**Computed surface energy and density of states near the Fermi level of films that contain molybdenum**

Here we look at 12 films that contain molybdenum. For each one the table gives surface energy and density of states near the Fermi level, calculated with PBE using VASP 6.6.1.

```
crystal,crystal structure,film,surface energy (J/m²),DOS within 0.2 eV of the Fermi level (states/eV per atom)
Nb2MoCN2(11-20),P-6m2,7.4 Å,2.570,0.6
MoSiC2(11-20),P3m1,6.2 Å,1.856,0.4
Ti3MoN2(100),Imm2,6.3 Å,1.847,0.8
W2Mo(100),C2/m,19.1 Å,3.620,0.7
WMoSi3Ge(110),P4mm,9.2 Å,2.015,0.5
MoPH(11-20),P-6m2,9.1 Å,1.550,0.4
NbMo2CN2(11-20),P3m1,5.8 Å,2.564,0.6
ReMo(10-10),R-3m,5.6 Å,2.851,1.3
MoAs(100),Pnma,12.1 Å,1.973,0.8
RuMo(11-20),WC type,4.2 Å,2.603,1.4
NbWMo(010),Fmm2,6.8 Å,2.870,1.1
TaMoO4(001),P2_1/c,7.4 Å,1.148,0.3
```

Of all the crystals here, RuMo(11-20) has the highest density of states near the Fermi level, with 1.4 states/eV per atom. The lowest density of states near the Fermi level is found for TaMoO4(001), with 0.3 states/eV per atom. For most crystals here, the surface energy and the density of states near the Fermi level change in the same direction. A higher surface energy usually comes with a higher density of states near the Fermi level. The tendency does not hold everywhere. Take Nb2MoCN2(11-20) and Ti3MoN2(100). The surface energy of Nb2MoCN2(11-20) is 2.570 J/m² and that of Ti3MoN2(100) is 1.847 J/m², so Nb2MoCN2(11-20) has the higher surface energy. Even so, the density of states near the Fermi level of Nb2MoCN2(11-20) is lower than that of Ti3MoN2(100), 0.6 states/eV per atom compared with 0.8 states/eV per atom. A useful pair is Nb2MoCN2(11-20) and RuMo(11-20). Their surface energy is almost equal (2.570 J/m² and 2.603 J/m²), but the density of states near the Fermi level is 0.6 states/eV per atom for Nb2MoCN2(11-20) and 1.4 states/eV per atom for RuMo(11-20).